Films that contain hafnium, computed density of states near the Fermi level and work function

Calculated values of density of states near the Fermi level and work function for 19 films that contain hafnium follow. Method: LDA. Program: GPAW. Structures: relaxed with PBEsol before these calculations.

```
crystal            crystal structure                     film  DOS within 0.2 eV of the Fermi level (states/eV per atom)  work function (eV)
HfWO4(010)                      Cmmm                    3.5 Å                                                        0.5                 5.0
HfTa3(010)                      Cmmm                    4.7 Å                                                        1.8                 4.7
Hf3Rh2Sn5(11-20)                   –   8 Å, Rh at the surface                                                        0.6                 4.5
HfNi3Si4(001)                      –  11 Å, Hf at the surface                                                        0.4                 4.5
ZrHfIn2(010)                  P2_1/m                    6.1 Å                                                        1.0                 4.5
Sc4Hf2Pt9Si6(010)                  –  13 Å, Hf at the surface                                                        0.4                 4.4
HfSi(001)                          –   8 Å, Hf at the surface                                                        0.8                 4.3
HfTiSi4(110)                    F222                    6.3 Å                                                        0.6                 4.2
ZrHfAu(001)                        –  12 Å, Zr at the surface                                                        1.2                 4.2
Hf2TiTaSi4(100)                    –   7 Å, Ta at the surface                                                        0.6                 4.2
Hf2Au(001)                    I4/mmm                    5.8 Å                                                        2.0                 4.2
Hf4CdPt(100)                    C2/m                    5.6 Å                                                        2.1                 4.1
HfSn(11-20)                        –   8 Å, Hf at the surface                                                        0.5                 3.9
HfTiSi2(010)                       –   8 Å, Hf at the surface                                                        0.7                 3.8
Zr5Hf3Ga2(11-20)                   –   8 Å, Ga at the surface                                                        1.4                 3.8
HfTaC2(110)                   P4/mmm                    6.8 Å                                                        0.3                 3.7
Li2Hf3Sn5(11-20)                   –   8 Å, Li at the surface                                                        0.7                 3.7
HfTi3N4(010)                    C2/m                    6.1 Å                                                        0.5                 3.6
HfTi4N5(001)                    Immm                    7.6 Å                                                        0.5                 3.4
```

Across these crystals, the density of states near the Fermi level does not follow the work function in any clear way. For Hf4CdPt(100) the density of states near the Fermi level is 2.1 states/eV per atom, the highest density of states near the Fermi level listed. For HfTaC2(110) it is 0.3 states/eV per atom, the lowest density of states near the Fermi level listed.